Table of crystals of space group C2 with their band gaps

Calculations with r2SCAN, run in GPAW 26.7.0, provide the band gaps of the 8 crystals of space group C2 in the table below. PBEsol provides the relaxed crystal structures that these calculations start from. The mean atomic mass in the table follows from the formula rather than from the calculations.

```
crystal    band gap (eV)  mean atomic mass (u)
ZrTiO4               4.1                 33.85
TeSe                 0.3                103.29
Ti2Si3Ge             0.0                 42.10
LuScSi2O7            5.3                 35.28
SiGeSn2O8            3.3                 38.84
Al8CoCu3             0.0                 38.79
Cu2NCl               0.0                 44.14
LiScAs2O7            4.4                 28.52
```

Although the mean atomic mass of SiGeSn2O8 (38.84 u) almost equals that of Al8CoCu3 (38.79 u), their band gaps differ clearly: 3.3 eV against 0.0 eV. Crystals with a higher mean atomic mass mostly have a smaller band gap. Compare TeSe with Ti2Si3Ge: the mean atomic mass is 103.29 u for TeSe and 42.10 u for Ti2Si3Ge, while the band gap is 0.3 eV and 0.0 eV. So the crystal with the higher mean atomic mass here has the larger band gap. The mean band gap is 4.3 eV among the 4 crystals that contain oxygen, compared with 0.1 eV among the others.